## Density, mean nearest-neighbour distance and band gap for a set of crystals of space group R3m

Below are calculated values of the density, mean nearest-neighbour distance and band gap for 7 crystals of space group R3m. The method is PBE, and the program is CP2K.

```
crystal     density (g/cm³)  mean nearest-neighbour distance (Å)  band gap (eV)
La2PdPtBi2            9.686                                3.015          0.000
AuSnTeSe              8.379                                2.896          0.000
ZrHfGeSnO6            6.300                                2.057          3.133
Ge2SiN4               5.588                                1.889          1.810
Cd5Se2S3              4.883                                2.597          0.624
AgNO3                 4.154                                1.558          1.709
ScAlP2                2.368                                2.435          1.583
```

The table shows an inverse link. A larger mean nearest-neighbour distance mostly comes with a smaller band gap. The tendency fails for ZrHfGeSnO6 and AgNO3. Of the two, ZrHfGeSnO6 has the larger mean nearest-neighbour distance, with 2.057 Å against 1.558 Å. But the band gap of ZrHfGeSnO6 is larger: 3.133 eV against 1.709 eV.